### A worked example: formation energy, bulk modulus and density in crystals that contain silver

Here we look at 8 crystals that contain silver. For each one, the formation energy, bulk modulus and density were computed with PBEsol, using VASP, and the results are collected in the table.

| crystal | structure | formation energy (eV/atom) | bulk modulus (GPa) | density (g/cm³) |
|---|---|---|---|---|
| Na6AgAuO2 | Fm-3m | −0.70 | 32.6 | 4.124 |
| CaAgAs | P-62m | −0.81 | 70.3 | 5.976 |
| Mg4NiAg3Sb4 | P-43m | −0.30 | 71.8 | 6.265 |
| AlNiAg | I4mm | −0.26 | 141.8 | 7.903 |
| Mg2AgPt | P4/mmm | −0.53 | 93.5 | 8.822 |
| MgAl2AgAu2 | P-3m1 | −0.41 | 108.2 | 9.706 |
| NbCo2Ag | Pm-3m | 0.10 | 192.7 | 9.797 |
| TmInAg2 | Heusler | −0.34 | 79.4 | 10.143 |

A crystal with a higher density will, more often than not, also have a higher bulk modulus. Not every pair follows this rule. TmInAg2 has a higher density than AlNiAg (10.143 g/cm³ against 7.903 g/cm³), yet its bulk modulus is lower: 79.4 GPa against 141.8 GPa. A close match in density does not mean a close match in bulk modulus. With 9.706 g/cm³ and 9.797 g/cm³, MgAl2AgAu2 and NbCo2Ag are nearly equal in density, yet their bulk modulus is 108.2 GPa and 192.7 GPa.